### Worked example: band gaps of crystals that contain lithium

The following table contains calculated values of band gaps for 6 crystals that contain lithium. The calculations were carried out in VASP with r2SCAN+D4. Before these calculations, the crystal structures had been relaxed with PBE. It should be kept in mind that the mean atomic mass follows from the formula and is not a result of the calculations.

| crystal | band gap (eV) | mean atomic mass (u) |
|---|---|---|
| CaLiAlF6 (P-31c) | 8.5 | 21 |
| Li2SO4 (P2_1/c) | 6.7 | 16 |
| Li4AgBr5 (I4/mmm) | 2.2 | 54 |
| KLi2AuO2 (Imm2) | 1.0 | 47 |
| Li2Au3H6 (C2/m) | 0.0 | 56 |
| LiAg2 (cubic Laves) | 0.0 | 74 |

In general, the mean atomic mass tends to be lower where the band gap is larger. This is a tendency, not a strict rule. Not all crystals follow the trend, as CaLiAlF6 and Li2SO4 show. The band gap is larger for CaLiAlF6 (8.5 eV versus 6.7 eV), but the mean atomic mass of CaLiAlF6, 21 u, is higher than that of Li2SO4, 16 u.